The table lists minimum optical phonon frequency and mean nearest-neighbour distance for 11 crystals of space group P2_13, calculated with PET-MAD-S 1.6 in UPET 0.3.1. Unlike the other columns, mean atomic mass is fixed by the formula.

| crystal | mean atomic mass (u) | min. optical phonon at Γ (cm⁻¹) | mean nearest-neighbour distance (Å) |
|---|---|---|---|
| BaPtPb | 180 | 29.4 | 2.902 |
| OsGe | 131 | 102.6 | 2.402 |
| PtSi | 112 | 49.0 | 2.449 |
| IrSi | 110 | 114.2 | 2.436 |
| OsSi | 109 | 106.6 | 2.369 |
| PdSi | 67 | 90.5 | 2.538 |
| AlRu | 64 | 107.1 | 2.471 |
| ZrSO | 46 | 140.6 | 2.256 |
| CoSi | 44 | 185.5 | 2.279 |
| NiSi | 43 | 113.1 | 2.317 |
| AlCo | 43 | 167.6 | 2.357 |

The table shows mean nearest-neighbour distance falling as minimum optical phonon frequency rises. Crystals with a higher minimum optical phonon frequency mostly have a smaller mean nearest-neighbour distance. The tendency does not hold for IrSi and OsSi. Despite a higher minimum optical phonon frequency (114.2 cm⁻¹ against 106.6 cm⁻¹), IrSi has a larger mean nearest-neighbour distance, 2.436 Å against 2.369 Å.

The highest minimum optical phonon frequency in the table belongs to CoSi (185.5 cm⁻¹), the lowest to BaPtPb (29.4 cm⁻¹). Down the group, minimum optical phonon frequency falls at each step: NiSi 113.1 cm⁻¹, PdSi 90.5 cm⁻¹, PtSi 49.0 cm⁻¹.